Films with (001) faces: surface energy, density of states near the Fermi level and work function

Calculated surface energy, density of states near the Fermi level and work function of 8 films with (001) faces (LDA, GPAW).

```
crystal       crystal structure    film  surface energy (J/m²)  DOS within 0.2 eV of the Fermi level (states/eV per atom)  work function (eV)
Hf2Ta3(001)                C2/m   8.7 Å                  2.467                                                      1.211               3.817
ZrS(001)                 P4/nmm   5.4 Å                  0.529                                                      0.684               3.437
VO2(001)               P4_2/mnm   5.4 Å                  1.459                                                      0.673               5.304
NiSi(001)                  Pnma   5.5 Å                  2.161                                                      0.566               4.492
CuAgF4(001)              P2_1/c   8.0 Å                  0.301                                                      0.527               6.856
Ni2SiGe(001)               P2_1   4.6 Å                  0.943                                                      0.420               4.843
LiCd(001)                 Fd-3m  11.3 Å                  0.923                                                      0.330               3.592
NbSi2(001)               I4/mmm  16.3 Å                  1.961                                                      0.324               4.370
```

Here the surface energy says little about the density of states near the Fermi level. Of all entries, Hf2Ta3(001) has the highest density of states near the Fermi level and NbSi2(001) the lowest density of states near the Fermi level, at 1.211 states/eV per atom and 0.324 states/eV per atom. The mean density of states near the Fermi level is 0.437 states/eV per atom among the 3 crystals that contain silicon and 0.685 states/eV per atom among the others.